# Density and volume per atom for a set of crystals of three elements

Calculated density and volume per atom are given for 11 crystals of three elements. The calculations used SevenNet-0+D3(BJ) and were run in SevenNet. The mean atomic mass is not a calculated quantity. It follows directly from the chemical formula.

| crystal | density (g/cm³) | mean atomic mass (u) | volume per atom (Å³) |
|---|---|---|---|
| Sb2Te2S (R3m) | 6.1 | 106.16 | 28.85 |
| Ti5SiN8 (F-43m) | 4.4 | 27.11 | 10.28 |
| LaAlO3 (cubic perovskite) | 6.6 | 42.78 | 10.84 |
| Ba2HfS4 (I4/mmm) | 5.1 | 83.06 | 27.24 |
| CaTiO3 (cubic perovskite) | 3.9 | 27.19 | 11.53 |
| AlGa3P4 (Cm) | 3.7 | 45.01 | 20.17 |
| WSeS (P-3m1) | 8.7 | 98.29 | 18.84 |
| PtSn2S6 (C2/m) | 5.6 | 69.43 | 20.65 |
| GaAsO4 (P3_121) | 4.2 | 34.77 | 13.83 |
| W2SeS3 (P-3m1) | 8.3 | 90.47 | 18.12 |
| La3YO6 (P3m1) | 6.4 | 60.16 | 15.57 |

In this table the volume per atom is largest for Sb2Te2S and smallest for Ti5SiN8, with values of 28.85 Å³ and 10.28 Å³. There is a tendency for the volume per atom to be larger in crystals whose mean atomic mass is higher, with some exceptions.

The tendency does not hold for WSeS compared with Ba2HfS4. With a higher mean atomic mass (98.29 u, against 83.06 u for Ba2HfS4), WSeS has a smaller volume per atom, 18.84 Å³ against 27.24 Å³. The same inconsistency appears for W2SeS3 relative to AlGa3P4. W2SeS3 has the higher mean atomic mass (90.47 u vs. 45.01 u), whereas its volume per atom is smaller (18.12 Å³ vs. 20.17 Å³).